Here are density of states near the Fermi level and net spin moment per atom for 7 films with (001) faces. All values come from WC calculations run in FLEUR MaX-R8.1. The crystal structures were relaxed beforehand with PBEsol.

\begin{tabular}{lrrrr}
\hline
crystal & crystal structure & film & DOS within 0.2 eV of the Fermi level (states/eV per atom) & net moment per atom (μB) \\
\hline
HoBi(001) & rock salt & 6.3 Å & 8.977 & 1.9 \\
Ni(001) & fcc & 6.9 Å & 1.775 & 0.7 \\
CoAg(001) & – & 8 Å, Co at the surface & 1.679 & 0.9 \\
Fe(001) & fcc & 7.3 Å & 1.369 & 1.5 \\
TiAu2(001) & I4/mmm & 12.7 Å & 1.030 & 0.1 \\
CrB(001) & Cmcm & 8.7 Å & 0.748 & 0.2 \\
GdP(001) & rock salt & 8.5 Å & 0.093 & 3.5 \\
\hline
\end{tabular}

There is no obvious pattern linking density of states near the Fermi level to net spin moment per atom among these crystals. The net spin moment per atom runs from 0.1 μB for TiAu2(001) up to 3.5 μB for GdP(001).